Results for crystals that contain oxygen: minimum direct gaps

Using ABINIT at the revPBE level, we calculated the minimum direct gaps of 11 crystals that contain oxygen. The results are tabulated below. Before these calculations, all structures had been relaxed with PBE. The mean atomic mass is derived from the formula alone and is included for reference.

| crystal | structure | minimum direct gap (eV) | mean atomic mass (u) |
|---|---|---|---|
| HfPbO3 | Amm2 | 2.97 | 87 |
| NbInPb2O6 | Amm2 | 2.89 | 72 |
| HfO2 | Pnma | 3.46 | 70 |
| ZrHfO4 | Pc | 3.91 | 56 |
| BaZrO3 | cubic perovskite | 3.43 | 55 |
| NaIO4 | I4_1/a | 2.10 | 36 |
| SnSiO4 | P-6m2 | 2.64 | 35 |
| SnSiO4 | I4_1/a | 1.83 | 35 |
| LiIO4 | I4_1/a | 2.44 | 33 |
| TiSiO4 | P-6m2 | 3.91 | 23 |
| BPO4 | I-4 | 7.64 | 18 |

There is no obvious connection between the mean atomic mass and the minimum direct gap of these crystals. The minimum direct gap ranges from 1.83 eV for SnSiO4 (I4_1/a) to 7.64 eV for BPO4.